## Mean nearest-neighbour distance, minimum direct gap and surface energy for a set of films with (10-10) faces

We report the mean nearest-neighbour distance, minimum direct gap and surface energy of 16 films with (10-10) faces. The values were obtained from PBE calculations in VASP.

| crystal | crystal structure | film | mean nearest-neighbour distance (Å) | minimum direct gap (eV) | surface energy (J/m²) |
|---|---|---|---|---|---|
| MgZnO2(10-10) | R-3m | 4.4 Å | 1.910 | 0.89 | 1.71 |
| AlGa5N6(10-10) | P31m | 14.4 Å | 1.914 | 1.94 | 1.65 |
| MgZn5O6(10-10) | P31m | 4.9 Å | 1.916 | 1.88 | 0.93 |
| AlInO3(10-10) | P6_3/mmc | 8.5 Å | 1.922 | 1.42 | 0.86 |
| MgO(10-10) | wurtzite | 11.5 Å | 1.945 | 2.94 | 1.30 |
| HfSiC2(10-10) | P6_3mc | 8.8 Å | 1.945 | 0.76 | 1.52 |
| ZnO(10-10) | wurtzite | 11.4 Å | 1.947 | 0.90 | 0.86 |
| LuF3(10-10) | P-3m1 | 6.7 Å | 2.154 | 7.12 | 0.27 |
| Ce2ZrO6(10-10) | P-3m1 | 13.2 Å | 2.165 | 1.77 | 1.13 |
| AlInS3(10-10) | R-3 | 5.5 Å | 2.273 | 1.76 | 0.18 |
| Zn2SeS(10-10) | P6_3mc | 3.4 Å | 2.298 | 2.23 | 0.24 |
| AlAs(10-10) | wurtzite | 10.5 Å | 2.442 | 1.66 | 0.62 |
| NaS(10-10) | P-62m | 17.7 Å | 2.488 | 1.19 | 0.43 |
| MgCd2Se3(10-10) | P6_3mc | 3.8 Å | 2.567 | 2.02 | 0.24 |
| Na3Sb(10-10) | P6_3/mmc | 4.6 Å | 2.869 | 0.37 | 0.44 |
| Ba3BiN(10-10) | P6_3/mmc | 6.7 Å | 2.884 | 0.43 | 0.35 |

Of all crystals listed, MgZnO2(10-10) has the highest surface energy (1.71 J/m²), while AlInS3(10-10) has the lowest surface energy (0.18 J/m²). In most cases, the crystals with the larger mean nearest-neighbour distance have the lower surface energy.

A departure from this pattern appears for Na3Sb(10-10) and AlInS3(10-10). The mean nearest-neighbour distance is larger for Na3Sb(10-10) (2.869 Å) than for AlInS3(10-10) (2.273 Å), yet the surface energy is higher for Na3Sb(10-10) (0.44 J/m²) than for AlInS3(10-10) (0.18 J/m²). Another counterexample is AlAs(10-10). Although its mean nearest-neighbour distance (2.442 Å) is larger than that of LuF3(10-10) (2.154 Å), its surface energy (0.62 J/m²) is higher than that of LuF3(10-10) (0.27 J/m²). A mean surface energy of 0.28 J/m² is found for the 3 crystals that contain sulfur, while the other crystals average 0.91 J/m². MgZnO2(10-10) and AlInO3(10-10) match closely in mean nearest-neighbour distance (1.910 Å, 1.922 Å) but not in surface energy (1.71 J/m², 0.86 J/m²).